# Films with (100) faces: electron affinity and ionisation energy

The table lists the electron affinity and ionisation energy of 8 films with (100) faces. All values were calculated with PBEsol in VASP.

```
crystal           crystal structure                    film  electron affinity (eV)  ionisation energy (eV)
Ba2PbAs2(100)                Cmc2_1                   4.5 Å                   1.429                     2.6
ThZrAg2P2O2(100)                  –  8 Å, Zr at the surface                   3.785                     3.9
Ca2PtO4(100)                   Pbam                   5.7 Å                   3.622                     3.9
SiGeSn(100)                    C2/m        18.6 Å, H-capped                   4.079                     4.3
PaSbP(100)                        –   9 Å, P at the surface                   4.263                     4.4
Al2GaP2N(100)                  Imm2                   3.6 Å                   4.166                     5.4
AlGaInN3(100)                  C2/m                   7.5 Å                   6.259                     6.3
GaInO3(100)                    C2/m                  19.0 Å                   4.969                     6.7
```

AlGaInN3(100) has the largest electron affinity in the table, 6.259 eV. The smallest electron affinity belongs to Ba2PbAs2(100), with 1.429 eV. Crystals with a higher ionisation energy mostly have a larger electron affinity as well.

Al2GaP2N(100) has a higher ionisation energy than PaSbP(100) (5.4 eV against 4.4 eV). Yet its electron affinity is smaller: 4.166 eV against 4.263 eV. The mean electron affinity is 5.131 eV for the 3 crystals that contain gallium. For the others it is 3.436 eV.